Table: Young's modulus, Poisson's ratio and bulk modulus for crystals that contain phosphorus

The table below lists the Young's modulus, Poisson's ratio and bulk modulus of 8 crystals that contain phosphorus, all calculated with MACE-MPA-0 in MACE.

```
crystal             Young's modulus (GPa)  Poisson's ratio  bulk modulus (GPa)
GaIn5As4P2 (Pm)                     63.68           0.3134               56.87
Ga2In4SbAs2P3 (Cm)                  66.63           0.3069               57.49
Al8In2SbAs4P5 (Cm)                  90.95           0.3078               78.86
Al2Ga2InP5 (Cm)                    105.04           0.2936               84.83
BaPd2P2 (I4/mmm)                    91.47           0.3440               97.71
Hf3P2S3 (P-62m)                     72.84           0.3806              101.65
Ga6PN5 (P31m)                      175.47           0.2448              114.58
ErScP2O8 (I-4m2)                   171.04           0.2964              139.99
```

On the whole, the bulk modulus and the Young's modulus go up together: a higher bulk modulus tends to come with a higher Young's modulus. Hf3P2S3 and Al2Ga2InP5 go the other way. Although the bulk modulus of Hf3P2S3 (101.65 GPa) is higher than that of Al2Ga2InP5 (84.83 GPa), the Young's modulus of Hf3P2S3 (72.84 GPa) is lower than that of Al2Ga2InP5 (105.04 GPa). The 3 crystals that contain arsenic have a mean Young's modulus of 73.75 GPa, the others one of 123.17 GPa. The highest Young's modulus in the table belongs to Ga6PN5 (175.47 GPa), the lowest Young's modulus to GaIn5As4P2 (63.68 GPa).